**Maximum shift of a host atom and outward shift of the neighbours of point defects in crystals that contain indium**

Here you find 11 point defects in crystals that contain indium with their maximum shift of a host atom and outward shift of the neighbours, all calculated with MACE-MPA-0 using MACE 0.3.16.

| crystal | crystal structure | defect | max. shift of a host atom (Å) | mean outward shift of neighbours (Å) |
|---|---|---|---|---|
| ZnIn2GeO6 | R-3 | In-on-Zn antisite, cell of 40 atoms | 0.08 | 0.0 |
| InCuSe2 | I-42d | Cu-on-Se antisite, cell of 32 atoms | 0.44 | 0.0 |
| In2PN | R3m | In vacancy (next to 4 P), cell of 31 atoms | 0.44 | -0.4 |
| Ga2InSbAs2 | P3m1 | Sb vacancy, cell of 23 atoms | 0.63 | -0.5 |
| AlInSbP | P3m1 | P-on-Al antisite, cell of 36 atoms | 0.10 | -0.1 |
| AlGaInAs3 | P3m1 | As-on-In antisite, cell of 24 atoms | 0.07 | 0.0 |
| Sc2InN3 | I4/mmm | Sc vacancy, cell of 29 atoms | 0.18 | 0.2 |
| GaInAs2 | P3m1 | In vacancy (site 3 of 3), cell of 35 atoms | 0.45 | -0.4 |
| GaInSbAs | P3m1 | As vacancy (next to 4 In), cell of 35 atoms | 0.53 | -0.5 |
| ScInN2 | R-3m | Sc-on-In antisite, cell of 28 atoms | 0.05 | 0.0 |
| In6Sb2As3P | P3m1 | P-on-As antisite (site 3 of 3), cell of 36 atoms | 0.08 | -0.1 |

On the whole, outward shift of the neighbours falls as maximum shift of a host atom rises in this table, though not in every case. There are exceptions, such as the Cu-on-Se antisite in InCuSe2 and the P-on-As antisite in In6Sb2As3P: the Cu-on-Se antisite in InCuSe2 has the larger maximum shift of a host atom (0.44 Å against 0.08 Å), yet its outward shift of the neighbours is larger (0.0 Å against -0.1 Å). The maximum shift of a host atom ranges from 0.05 Å for the Sc-on-In antisite in ScInN2 up to 0.63 Å for the Sb vacancy in Ga2InSbAs2. The 4 crystals that contain gallium have a mean maximum shift of a host atom of 0.42 Å. For the others the mean is 0.20 Å.